Calculated values of density and mean nearest-neighbour distance for 17 crystals that contain technetium follow. Method: PBEsol. Program: Quantum ESPRESSO. Mean atomic mass is taken from the formula, not from the calculations.

```
crystal             density (g/cm³)  mean nearest-neighbour distance (Å)  mean atomic mass (u)
AgTcO4 (I4_1/a)               5.707                                1.852                    45
NaTcO4 (I4_1/a)               3.715                                1.853                    31
TcN (NiAs type)               9.913                                2.133                    56
TiTc (CsCl type)              8.395                                2.656                    72
ReTcO6 (P4/mmm)               6.024                                1.864                    47
TcSi (P2_13)                  7.919                                2.380                    63
TcN (Pm-3m)                   8.726                                1.999                    56
Sr3Tc2O8 (R-3m)               5.128                                1.960                    45
MgTc4O8 (R-3m)                6.397                                2.044                    42
SrCaScTcO6 (F-43m)            4.930                                2.105                    37
TlTcO4 (I4_1/a)               5.810                                1.908                    61
RbKTc2O8 (I-4)                3.513                                1.907                    37
TcW3 (Pm-3n)                 17.477                                2.563                   162
AlTc2 (I4/mmm)                8.966                                2.600                    74
RbTcO4 (I4_1/a)               3.692                                1.918                    41
KTcO4 (I4_1/a)                3.324                                1.895                    33
OsTcO6 (P4/mmm)               6.147                                1.864                    48
```

AgTcO4 sits at the bottom in mean nearest-neighbour distance with 1.852 Å. TiTc sits at the top with 2.656 Å. A larger mean nearest-neighbour distance mostly goes with a higher density in this table.

SrCaScTcO6 has a larger mean nearest-neighbour distance than OsTcO6 (2.105 Å against 1.864 Å). Its density is nevertheless lower: 4.930 g/cm³ against 6.147 g/cm³. NaTcO4 1.853 Å, KTcO4 1.895 Å, RbTcO4 1.918 Å: one element replaced down the group, the mean nearest-neighbour distance up at each step.